## The mean nearest-neighbour distances of crystals of space group P-1

Using PET-OMAD-S in UPET 0.3.1, we calculated the mean nearest-neighbour distances of 8 crystals of space group P-1, and the results are collected in the table below. The figure for mean atomic mass is no product of the calculations: the formula fixes it.

```
crystal,mean atomic mass (u),mean nearest-neighbour distance (Å)
Tl2SiSe3,112,2.541
LaYN2,64,2.434
Ba3Ge2B6O16,33,1.598
ScV2GaO8,29,1.803
Na4SnO4,31,2.133
Na4PbO4,40,2.192
TaVS5,56,2.269
Na4GeO4,25,2.024
```

The mean atomic mass and the mean nearest-neighbour distance move together for most of these crystals, a higher mean atomic mass generally coming with a larger mean nearest-neighbour distance. One pair that breaks the pattern is Ba3Ge2B6O16 and Na4GeO4. Although Ba3Ge2B6O16 has a higher mean atomic mass (33 u, compared with 25 u for Na4GeO4), its mean nearest-neighbour distance is smaller (1.598 Å, compared with 2.024 Å).

Where only one element changes, going down a group of the periodic table, the mean nearest-neighbour distance climbs each time (Na4GeO4 2.024 Å, Na4SnO4 2.133 Å, Na4PbO4 2.192 Å). For mean nearest-neighbour distance, Tl2SiSe3 sits at the upper end of the table with 2.541 Å and Ba3Ge2B6O16 at the lower end with 1.598 Å.